The table below lists the minimum direct gap, electron affinity and mean nearest-neighbour distance of 11 sheets that contain oxygen. All values were calculated with PBE+D3(BJ) in VASP.

```
crystal            form  minimum direct gap (eV)  electron affinity (eV)  mean nearest-neighbour distance (Å)
Hg3B2O6        2 layers                     3.01                     3.6                               1.5601
V2MoSiO10  single layer                     1.94                     6.4                               1.6741
Hg6Si2O7   single layer                     2.23                     3.5                               1.8284
Ge2CO2         2 layers                     1.58                     6.0                               1.8466
NiO2           3 layers                     1.19                     7.1                               1.8805
CdI2O6     single layer                     3.50                     2.9                               1.8951
PtO2           3 layers                     1.97                     5.5                               2.0455
WO2        single layer                     1.91                     5.0                               2.0537
HfO2       single layer                     5.12                     3.0                               2.1008
SbBrO      single layer                     2.75                     4.9                               2.5474
Tl2O           2 layers                     0.98                     3.7                               2.5567
```

Across most of the table, the crystals with a larger electron affinity are the ones with a smaller minimum direct gap. Tl2O and V2MoSiO10 are one counterexample. The electron affinity of V2MoSiO10 (6.4 eV) is larger than that of Tl2O (3.7 eV), but the minimum direct gap of V2MoSiO10 (1.94 eV) is larger than that of Tl2O (0.98 eV). Looking at the minimum direct gap column, HfO2 comes out on top with 5.12 eV and Tl2O at the bottom with 0.98 eV.